Calculated here with G0W0@PBE in VASP 6.6.1: minimum direct gaps of 10 crystals of three elements, one row per crystal. No relaxation was part of these runs. The structures had already been relaxed with PBEsol. Unlike the other columns, the mean atomic mass was not obtained from the calculations. It follows from the formula.

```
crystal,structure,minimum direct gap (eV),mean atomic mass (u)
MgZnSe2,P-4m2,3.07,61.91
AlBiO3,cubic perovskite,2.53,56.79
Y2SO2,P-3m1,4.71,48.37
Mg3SbH3,Pm-3m,2.55,28.24
Ba2PI,R-3m,2.08,108.13
ScNbO4,P2_1,4.04,33.64
ScGaSb2,P3m1,1.13,89.55
ScAlN2,R3m,4.34,24.99
KAsF6,R-3m,9.93,28.50
AlInO3,Cm,3.77,37.96
```

Range of minimum direct gap: from 1.13 eV for ScGaSb2 up to 9.93 eV for KAsF6. Crystals with a larger minimum direct gap tend to have a lower mean atomic mass, though not in every case. An exception is Y2SO2 against Mg3SbH3. Its minimum direct gap is larger (4.71 eV against 2.55 eV), yet its mean atomic mass is higher (48.37 u against 28.24 u).